This table holds calculated density, band gap and volume per atom of 8 crystals of space group P6_3mc. Method: PBEsol, program: GPAW.

| crystal | density (g/cm³) | band gap (eV) | volume per atom (Å³) |
|---|---|---|---|
| Hg2SeS | 7.8 | 0.0 | 27.3 |
| Na2LiSb | 2.8 | 0.7 | 25.8 |
| HgS | 7.5 | 0.0 | 25.6 |
| MgZnSe2 | 4.2 | 1.6 | 24.2 |
| Na6ZnS4 | 2.4 | 2.1 | 21.2 |
| LiCuSb | 6.1 | 0.0 | 17.4 |
| ZrHfRe4 | 16.6 | 0.0 | 17.0 |
| TaGaC2 | 8.4 | 0.6 | 13.6 |

The highest density belongs to ZrHfRe4 (16.6 g/cm³), the lowest to Na6ZnS4 (2.4 g/cm³). A lower density is mostly found in crystals whose band gap is larger. An exception: TaGaC2 has a larger band gap than LiCuSb (0.6 eV against 0.0 eV), while its density is higher (8.4 g/cm³ against 6.1 g/cm³). PBEsol tends to give band gaps smaller than those measured.